### Crystals that contain silicon: calculated elastic constant C33 and Young's modulus

We compute the elastic constant C33 and Young's modulus of 11 crystals that contain silicon with PBE, using VASP 6.6.1, and collect the results in the table below. The mean atomic mass column reflects the composition only and is not a result of the calculations.

| crystal | structure | C33 (GPa) | Young's modulus (GPa) | mean atomic mass (u) |
|---|---|---|---|---|
| PdPtSi | P-62m | 216.48 | 147 | 109.9 |
| SiGe3Sn2 | P3m1 | 109.69 | 82 | 80.6 |
| WMoSi2Ge2 | P4mm | 402.55 | 367 | 80.2 |
| HfSiC2 | P6_3mc | 357.91 | 101 | 57.6 |
| Si3Sn | R3m | 150.08 | 112 | 50.7 |
| SiGe | P6_3mc | 175.12 | 131 | 50.4 |
| Si2PbC3 | P3m1 | 384.20 | 267 | 49.9 |
| Si3PbC4 | P3m1 | 421.66 | 307 | 42.4 |
| TaSi3C4 | P3m1 | 476.61 | 299 | 39.2 |
| Si7Ge | P-4m2 | 146.59 | 148 | 33.7 |
| Si3C | R3m | 296.21 | 136 | 24.1 |

The Young's modulus and the elastic constant C33 follow a common trend: where the Young's modulus is higher, the elastic constant C33 is usually higher too. The trend does not hold for Si7Ge and HfSiC2. Although the Young's modulus of Si7Ge is higher (148 GPa against 101 GPa), its elastic constant C33 is lower (146.59 GPa against 357.91 GPa).